For each of 15 crystals that contain silicon, longitudinal speed of sound, Young's modulus and electron mean free path at 300 K are given. These were obtained with PBEsol, run in the unnamed code.

| crystal | longitudinal speed of sound (km/s) | Young's modulus (GPa) | electron mean free path at 300 K (nm) |
|---|---|---|---|
| LaSi2Ge2 (P-3m1) | 4.70 | 86 | 4 |
| PdPtSi2 (Pmc2_1) | 5.29 | 197 | 9 |
| Cu2Si (P-62m) | 5.30 | 99 | 11 |
| PtRhSi (half-Heusler) | 5.31 | 227 | 29 |
| Ta3MoSi2 (Fmm2) | 5.55 | 292 | 3 |
| OsSi (CsCl type) | 5.91 | 369 | 41 |
| TiTa2Si2 (P4/mbm) | 6.16 | 335 | 13 |
| ZrRu2Si2 (I4/mmm) | 6.45 | 222 | 6 |
| TaSiC2 (P6_3mc) | 6.52 | 251 | 5 |
| VWSi2Ge2 (Amm2) | 6.68 | 358 | 11 |
| Zr4AlSiN2 (P-6m2) | 7.00 | 244 | 5 |
| ZrCo2Si2 (I4/mmm) | 7.32 | 298 | 11 |
| ZrTaMoSi6 (P2) | 7.36 | 336 | 8 |
| WMoSi4 (Cmmm) | 7.73 | 455 | 40 |
| NbMoSi4 (C2/m) | 8.23 | 371 | 11 |

Where the Young's modulus is higher, the longitudinal speed of sound is usually higher as well. The trend is not followed by OsSi and Zr4AlSiN2. The Young's modulus of OsSi is higher (369 GPa, against 244 GPa for Zr4AlSiN2), while the longitudinal speed of sound of OsSi, at 5.91 km/s, is lower than the 7.00 km/s of Zr4AlSiN2.

It is not shown by calculations of this kind that all these crystals can be made. Some have only been described on paper.